Calculated maximum shift of a host atom and outward shift of the neighbours of gallium vacancies

For 11 gallium vacancies, the maximum shift of a host atom and outward shift of the neighbours were calculated with PET-OMat-S+D3(BJ) in UPET, and the results are collected in the following table.

```
crystal     crystal structure                                               defect  max. shift of a host atom (Å)  mean outward shift of neighbours (Å)
Al3Ga2AsP4                R3m  Ga vacancy (next to 3 As and 1 P), cell of 29 atoms                            0.3                                -0.307
GaAlN2                   P3m1           Ga vacancy (site 2 of 2), cell of 31 atoms                            0.2                                 0.145
GaSb              zinc blende                         Ga vacancy, cell of 31 atoms                            0.4                                -0.390
GaInSb2                 P-4m2           Ga vacancy (site 1 of 2), cell of 23 atoms                            0.5                                -0.406
Ga4Se3S                   R3m           Ga vacancy (site 3 of 4), cell of 31 atoms                            1.2                                -0.631
Ga2AsP                    R3m  Ga vacancy (next to 3 As and 1 P), cell of 27 atoms                            0.4                                -0.331
Ga8Se7S                    P1           Ga vacancy (site 7 of 8), cell of 31 atoms                            1.2                                -0.282
KGa3                    I-4m2           Ga vacancy (4-fold site), cell of 23 atoms                            0.6                                -0.560
GaInO3                    R-3                         Ga vacancy, cell of 39 atoms                            0.3                                 0.205
GaAlAs2                   R3m                         Ga vacancy, cell of 27 atoms                            0.3                                -0.260
AlGaO3                    R32                         Ga vacancy, cell of 39 atoms                            0.3                                 0.137
```

The largest outward shift of the neighbours in the table is found for the Ga vacancy in GaInO3 (0.205 Å), and the smallest outward shift of the neighbours for the Ga vacancy in Ga4Se3S (-0.631 Å). In general, a larger outward shift of the neighbours is accompanied by a smaller maximum shift of a host atom, although the relation is not strict.

An exception is provided by the Ga vacancy in Ga8Se7S and the Ga vacancy in GaSb. The outward shift of the neighbours is larger for the Ga vacancy in Ga8Se7S, at -0.282 Å compared with -0.390 Å, yet the maximum shift of a host atom of the Ga vacancy in Ga8Se7S is larger, at 1.2 Å compared with 0.4 Å. Averaged over the 4 crystals that contain aluminium, the outward shift of the neighbours amounts to -0.071 Å. For the rest of the table the corresponding mean is -0.342 Å.